# Surface energy, electron affinity and band gap of films with (010) faces that contain oxygen

Using SIESTA with PBE, we obtained the surface energy, electron affinity and band gap of 7 films with (010) faces that contain oxygen, listed below.

| crystal | crystal structure | film | surface energy (J/m²) | electron affinity (eV) | band gap (eV) |
|---|---|---|---|---|---|
| HfGeO4(010) | Cmmm | 10.0 Å | 1.2 | 6.276 | 0.557 |
| ZnCdO2(010) | Pmc2_1 | 6.1 Å | 0.8 | 4.579 | 1.110 |
| MgZn3O4(010) | Cm | 6.6 Å | 1.2 | 3.911 | 1.957 |
| YTaO4(010) | P2/c | 16.6 Å | 0.6 | 3.377 | 4.034 |
| ZrSiN2O(010) | Cc | 11.5 Å | 1.5 | 3.364 | 2.525 |
| La2ScInO6(010) | P2_1/c | 5.7 Å | 1.1 | 1.930 | 2.823 |
| Ba2LaTaO6(010) | C2/m | 12.1 Å | 1.1 | 1.805 | 2.718 |

- At the two ends of the band gap range sit YTaO4(010), with 4.034 eV, and HfGeO4(010), with 0.557 eV.
- Crystals with a larger band gap tend to have a smaller electron affinity.
- Compare YTaO4(010) and Ba2LaTaO6(010): the band gap is larger for YTaO4(010) (4.034 eV against 2.718 eV), while the electron affinity of YTaO4(010) is larger (3.377 eV against 1.805 eV).